The distance to the site's neighbours and change in volume per atom of 9 point defects in crystals that contain copper are given in the table below. None of these values is measured: each was calculated with PBE in VASP.

\begin{tabular}{lrrrr}
\hline
crystal & crystal structure & defect & mean distance to neighbours (Å) & change in volume (\%) \\
\hline
CeZnCuP2 & P3m1 & 25\% Hf & 3.0528 & -3.4 \\
MgCu4Sn & F-43m & Li-doped, cell of 24 atoms & 2.9509 & -0.7 \\
TaAl5CuW & P4/mmm & Zn-doped, cell of 32 atoms & 2.7856 & 0.3 \\
TiAlCu & P3m1 & 11.1\% Zn & 2.7725 & 0.6 \\
ScCu2 & I4/mmm & Li-doped, cell of 27 atoms & 2.7648 & 0.7 \\
Cu & fcc & 12.5\% Ag & 2.6252 & 6.6 \\
Cu2ZnSnSe4 & I-4 & Mg-doped, cell of 32 atoms & 2.5910 & 2.2 \\
ZnCu4 & P-6m2 & 4.17\% Fe & 2.5738 & -0.5 \\
CaCuP & P6\_3/mmc & 12.5\% Cd & 2.4937 & 3.2 \\
\hline
\end{tabular}

CeZnCuP2 with 25% Hf comes out with the largest distance to the site's neighbours in the table, 3.0528 Å, whilst CaCuP with 12.5% Cd has the smallest distance to the site's neighbours, 2.4937 Å. Crystals whose distance to the site's neighbours is larger mostly turn out to have a smaller change in volume per atom. Li-doped ScCu2 goes against this. Its distance to the site's neighbours is larger than that of ZnCu4 with 4.17% Fe (2.7648 Å against 2.5738 Å), yet its change in volume per atom is larger (0.7 % against -0.5 %).